The ionisation energy, electron affinity and band gap of films with (110) faces

In the following table, 8 films with (110) faces are compared by their ionisation energy, electron affinity and band gap, each value calculated with PW91 in VASP 6.6.1. Relaxed structures were taken from a prior step with PBEsol.

```
crystal	crystal structure	film	ionisation energy (eV)	electron affinity (eV)	band gap (eV)
HfSiO4(110)	I4_1/amd	4.6 Å	7.91	3.85	4.1
ZrSiO4(110)	F-43m	11.7 Å	5.58	4.53	1.0
InAlN2(110)	I-42d	8.3 Å	5.28	4.33	0.9
ZnTe(110)	zinc blende	15.0 Å	5.15	3.49	1.7
SiGe(110)	zinc blende	3.9 Å, H-capped	5.05	2.88	2.2
InAs(110)	zinc blende	15.1 Å	4.87	4.38	0.5
MgS(110)	rock salt	5.5 Å	4.73	3.93	0.8
Si3GeC2(110)	C222_1	9.1 Å	4.70	4.26	0.4
```

In most cases, a crystal with a higher ionisation energy also has a larger band gap. An exception to the tendency is found in ZrSiO4(110) and SiGe(110), where the ionisation energy is higher for ZrSiO4(110) (5.58 eV versus 5.05 eV) while the band gap of ZrSiO4(110) is smaller (1.0 eV versus 2.2 eV). The band gap spans from 0.4 eV for Si3GeC2(110) up to 4.1 eV for HfSiO4(110).